Maximum gap near the Fermi level and distance to the site's neighbours of point defects in crystals that contain phosphorus

The table below covers 14 point defects in crystals that contain phosphorus. The maximum gap near the Fermi level and distance to the site's neighbours in it were calculated with PBEsol, using the unnamed plane-wave code.

| crystal | crystal structure | defect | max. gap near the Fermi level (eV) | mean distance to neighbours (Å) |
|---|---|---|---|---|
| Zn2PN3 | Cmc2_1 | 25% Sb | 1.74 | 1.9719 |
| Al5Ga3AsP7 | R3m | B-doped, cell of 48 atoms | 1.19 | 2.0615 |
| CdSiP2 | I-42d | Ni-doped, cell of 32 atoms | 0.69 | 2.1647 |
| Mg2PN3 | Cmc2_1 | As-doped, cell of 36 atoms | 2.51 | 2.1668 |
| Ga7SbAs3P3 | Imm2 | Si-doped, cell of 28 atoms | 0.46 | 2.3806 |
| CdGeP2 | I-42d | 25% Si | 0.27 | 2.4690 |
| GaAlP2 | P3m1 | 5.56% Se | 1.52 | 2.5217 |
| GaInAsP | Cm | 25% Hf | 0.94 | 2.5522 |
| In3AsP2 | Imm2 | 20% Si | 0.22 | 2.5553 |
| MgGeP2 | I-42d | 25% Pb | 0.99 | 2.5796 |
| BaSrCd4P4 | C2/m | Ge-doped, cell of 30 atoms | 0.54 | 2.6851 |
| AlGaInAsP2 | Cm | Te-doped, cell of 36 atoms | 0.87 | 2.7310 |
| ZrPI | – | 6.25% Te, sheet | 1.41 | 2.9394 |
| Na2PS3 | C2/m | Ba-doped, cell of 36 atoms | 2.29 | 3.0521 |

For distance to the site's neighbours, the two ends are Ba-doped Na2PS3 at 3.0521 Å and Zn2PN3 with 25% Sb at 1.9719 Å. Knowing the maximum gap near the Fermi level of a crystal in this table doesn't really tell you much about its distance to the site's neighbours.